What follows is a table of 9 crystals of space group F-43m. The density, lattice parameter a and band gap given for each were calculated in SIESTA 5.4.2 with BLYP.

| crystal | density (g/cm³) | a (Å) | band gap (eV) |
|---|---|---|---|
| Be5Pd | 4.6 | 6.029 | 0.00 |
| Be5Pt | 7.3 | 6.018 | 0.00 |
| Be5Au | 7.1 | 6.095 | 0.00 |
| ZnIn4CuO8 | 6.1 | 9.211 | 0.00 |
| ZnIn4CdO8 | 6.2 | 9.351 | 0.79 |
| MgZnIn4O8 | 5.8 | 9.208 | 1.25 |
| TiSiO4 | 1.8 | 8.015 | 3.93 |
| TiGeO4 | 2.1 | 8.298 | 3.98 |
| CsRbGeF6 | 3.6 | 9.053 | 5.58 |

As a broad tendency, the crystals with the higher density are those with the smaller band gap, but the tendency admits exceptions. Exceptions exist, and ZnIn4CdO8 and Be5Pd provide one. Although ZnIn4CdO8 has the higher density of the two, 6.2 g/cm³ against 4.6 g/cm³, its band gap of 0.79 eV is larger than that of Be5Pd, 0.00 eV. Taking the 3 crystals that contain beryllium on their own, we find a mean density of 6.3 g/cm³. For the remaining crystals the mean is 4.3 g/cm³.